Computed volume per atom and density for crystals that contain lead

Calculations with PBEsol+D3(BJ)+ATM in GPAW 26.7.0 were carried out for 7 crystals that contain lead. The resulting volume per atom and density are summarized in the table. The mean atomic mass listed in the table is obtained from the formula alone, not from the calculations.

| crystal | mean atomic mass (u) | volume per atom (Å³) | density (g/cm³) |
|---|---|---|---|
| PbTe (rock salt) | 167 | 31.9 | 8.71 |
| CsPbCl3 (cubic perovskite) | 89 | 34.1 | 4.34 |
| PbF2 (fluorite) | 82 | 16.5 | 8.21 |
| HfPbO3 (cubic perovskite) | 87 | 13.8 | 10.41 |
| CsPbBr3 (cubic perovskite) | 116 | 38.8 | 4.96 |
| BaPbO3 (cubic perovskite) | 79 | 15.3 | 8.49 |
| PbZrO3 (cubic perovskite) | 69 | 13.9 | 8.27 |

- An inverse relation between density and volume per atom is seen: the crystals with a higher density mostly show a smaller volume per atom.
- An exception to this tendency is provided by PbTe and PbZrO3: PbTe has the higher density of the two (8.71 g/cm³ against 8.27 g/cm³), yet its volume per atom (31.9 Å³) is larger than that of PbZrO3 (13.9 Å³).
- Despite more room per atom, PbTe is the denser of the two. The reason is the mean atomic mass, which is 167 u for PbTe and only 69 u for PbZrO3.
- The 3 crystals that contain oxygen have a mean volume per atom of 14.3 Å³, compared with 30.3 Å³ for the remaining crystals.
- The volume per atom is largest for CsPbBr3 (38.8 Å³) and smallest for HfPbO3 (13.8 Å³).